Mean nearest-neighbour distance, energy above the bulk and layer spacing across sheets that contain sulfur

The table lists the mean nearest-neighbour distance, energy above the bulk and layer spacing of 10 sheets that contain sulfur, calculated with SevenNet-l3i5+D3(BJ) in SevenNet 0.13.0.

```json
[
  {"crystal": "SrBiS2F", "form": "2 layers", "mean nearest-neighbour distance (Å)": 2.56, "energy above the bulk (J/m²)": 0.679, "layer spacing (Å)": 13.87},
  {"crystal": "LuNbS6", "form": "2 layers", "mean nearest-neighbour distance (Å)": 2.32, "energy above the bulk (J/m²)": 0.430, "layer spacing (Å)": 8.77},
  {"crystal": "In4TeSeS2", "form": "2 layers", "mean nearest-neighbour distance (Å)": 2.60, "energy above the bulk (J/m²)": 0.246, "layer spacing (Å)": 8.62},
  {"crystal": "Mo2SeS3", "form": "2 layers", "mean nearest-neighbour distance (Å)": 2.42, "energy above the bulk (J/m²)": 0.540, "layer spacing (Å)": 6.11},
  {"crystal": "WMo2Se3S3", "form": "2 layers", "mean nearest-neighbour distance (Å)": 2.45, "energy above the bulk (J/m²)": 0.579, "layer spacing (Å)": 6.10},
  {"crystal": "WMoS4", "form": "3 layers", "mean nearest-neighbour distance (Å)": 2.40, "energy above the bulk (J/m²)": 0.561, "layer spacing (Å)": 6.05},
  {"crystal": "WS2", "form": "3 layers", "mean nearest-neighbour distance (Å)": 2.41, "energy above the bulk (J/m²)": 0.563, "layer spacing (Å)": 6.05},
  {"crystal": "ZrHf3S8", "form": "2 layers", "mean nearest-neighbour distance (Å)": 2.54, "energy above the bulk (J/m²)": 0.399, "layer spacing (Å)": 5.80},
  {"crystal": "Hf2TiS6", "form": "2 layers", "mean nearest-neighbour distance (Å)": 2.47, "energy above the bulk (J/m²)": 0.449, "layer spacing (Å)": 5.72},
  {"crystal": "HfTiS4", "form": "2 layers", "mean nearest-neighbour distance (Å)": 2.45, "energy above the bulk (J/m²)": 0.478, "layer spacing (Å)": 5.67}
]
```

The energy above the bulk ranges from 0.246 J/m² for In4TeSeS2 to 0.679 J/m² for SrBiS2F. Across these crystals, the energy above the bulk does not follow the mean nearest-neighbour distance in any clear way.